The table below lists the maximum atomic spin moment and change in volume per atom of 7 point defects in crystals that contain indium, all of which I calculated with PBEsol in the unnamed code.

| crystal | crystal structure | defect | max. spin moment of an atom (μB) | change in volume (%) |
|---|---|---|---|---|
| CuInS2 | I-42d | Cr-doped, cell of 40 atoms | 3.6 | 0.97 |
| MnInPd2Rh2 | Pm | 25% Au | 3.5 | 1.46 |
| YAl2InN4 | P-42m | 25% C | 0.4 | 2.89 |
| Y6AlInN8 | C2/m | 6.25% C | 0.3 | 1.35 |
| Ga3InCu4O8 | P2/m | 12.5% Pd | 0.3 | 0.51 |
| In2O3 | R-3c | 6.25% Li | 0.2 | -0.59 |
| YAlGaInO6 | R3 | Zn-doped, cell of 40 atoms | 0.1 | -0.92 |

Crystals with a larger maximum atomic spin moment mostly have a larger change in volume per atom as well, though this is a tendency and not a strict rule. I noticed at least one case that does not fit. With 3.6 μB, the maximum atomic spin moment of Cr-doped CuInS2 is larger than the 0.4 μB of YAl2InN4 with 25% C, but the change in volume per atom of Cr-doped CuInS2 is smaller, at 0.97 % against 2.89 %. For the 3 crystals that contain oxygen, I got a mean change in volume per atom of -0.33 %, compared with 1.67 % for all other crystals in the table.